The bulk modulus and elastic constant C13 of 19 crystals of four elements were computed with the unnamed code, using PBEsol, and are shown in the following table.

\begin{tabular}{lrrr}
\hline
crystal & structure & bulk modulus (GPa) & C13 (GPa) \\
\hline
HfTaNb2N4 & P-6m2 & 329 & 168.08 \\
Ti2VCN2 & I4mm & 300 & 124.29 \\
Zr2HfC2N & P3m1 & 250 & 131.49 \\
Al3NiPtIr & P4mm & 206 & 186.58 \\
SrCaTi2O6 & P4/mmm & 188 & 102.36 \\
ZrNb3Al2C2 & P3m1 & 171 & 108.92 \\
NbAlCO & P3m1 & 155 & 88.49 \\
Si3GeSnC3 & R3m & 139 & 86.14 \\
TiTaAl5Mo & P4/mmm & 138 & 92.92 \\
ZrNbSn2O6 & R3m & 135 & 107.33 \\
In2AgAuO4 & P-6m2 & 129 & 101.31 \\
Mg2TiGeSe6 & R3 & 63 & 41.93 \\
Cd3Hg2SeS4 & I-4m2 & 59 & 52.96 \\
AlIn5As2P4 & P3m1 & 59 & 29.40 \\
SnPbSeS & R3m & 57 & 44.50 \\
Ag2HgGeSe4 & I-42m & 56 & 51.00 \\
CaCdBiF & P4/nmm & 47 & 32.52 \\
Ba2FeHgS4 & P4/mmm & 38 & 17.29 \\
LiIn2BiS2 & I-4m2 & 34 & 30.72 \\
\hline
\end{tabular}

The highest elastic constant C13 in the table belongs to Al3NiPtIr, at 186.58 GPa. The lowest belongs to Ba2FeHgS4, at 17.29 GPa. If one sorts the crystals by bulk modulus, the elastic constant C13 mostly increases along with it: a higher bulk modulus tends to come with a higher elastic constant C13.

The tendency does not hold for NbAlCO and ZrNbSn2O6. With 155 GPa against 135 GPa, NbAlCO has the higher bulk modulus, but with 88.49 GPa against 107.33 GPa, its elastic constant C13 is lower. Likewise, Si3GeSnC3 does not follow the tendency when set beside In2AgAuO4. Although Si3GeSnC3 has a higher bulk modulus than In2AgAuO4 (139 GPa and 129 GPa), its elastic constant C13 is lower, at 86.14 GPa against 101.31 GPa for In2AgAuO4. If we separate the 3 crystals that contain nitrogen from the rest, their mean elastic constant C13 is 141.29 GPa, against 73.40 GPa for the rest.